# Calculated density of states near the Fermi level and Fermi velocity of crystals that contain tin

The density of states near the Fermi level and Fermi velocity given below for 10 crystals that contain tin were obtained from SCAN calculations performed with VASP. The crystal structures had previously been relaxed with PBE. The mean atomic mass is fixed by the chemical formula and is therefore not a result of the calculations.

| crystal | structure | DOS within 0.2 eV of the Fermi level (states/eV per atom) | mean atomic mass (u) | mean Fermi velocity (×10⁵ m/s) |
|---|---|---|---|---|
| Si2Sn | P6/mmm | 0.54 | 58.3 | 11.441 |
| Si2Sn | antifluorite | 0.57 | 58.3 | 11.425 |
| Ni2CuSn | Heusler | 0.54 | 74.9 | 6.290 |
| ZnCoNiSn | P4mm | 0.45 | 75.4 | 5.201 |
| GeSn2C | P-4m2 | 0.15 | 80.5 | 4.071 |
| WSnC2 | P3m1 | 0.24 | 81.6 | 5.541 |
| InNi2Sn | Heusler | 0.32 | 87.7 | 8.233 |
| CuAg2Sn | P3m1 | 0.35 | 99.5 | 9.413 |
| In2CuSn | P3m1 | 0.44 | 103.0 | 9.168 |
| GeSnPb2 | R3m | 0.25 | 151.4 | 6.256 |

On the whole, the Fermi velocity tends to be higher where the density of states near the Fermi level is higher. The trend does not hold for Ni2CuSn and CuAg2Sn. The density of states near the Fermi level is higher for Ni2CuSn (0.54 states/eV per atom) than for CuAg2Sn (0.35 states/eV per atom), but the Fermi velocity of Ni2CuSn, 6.290 ×10⁵ m/s, is lower than the 9.413 ×10⁵ m/s of CuAg2Sn.

ZnCoNiSn and InNi2Sn also run counter to the trend: although the density of states near the Fermi level of ZnCoNiSn is higher (0.45 states/eV per atom compared with 0.32 states/eV per atom), its Fermi velocity, at 5.201 ×10⁵ m/s, is lower than that of InNi2Sn, at 8.233 ×10⁵ m/s. The values of Fermi velocity span the interval between 4.071 ×10⁵ m/s, for GeSn2C, and 11.441 ×10⁵ m/s, for Si2Sn (P6/mmm).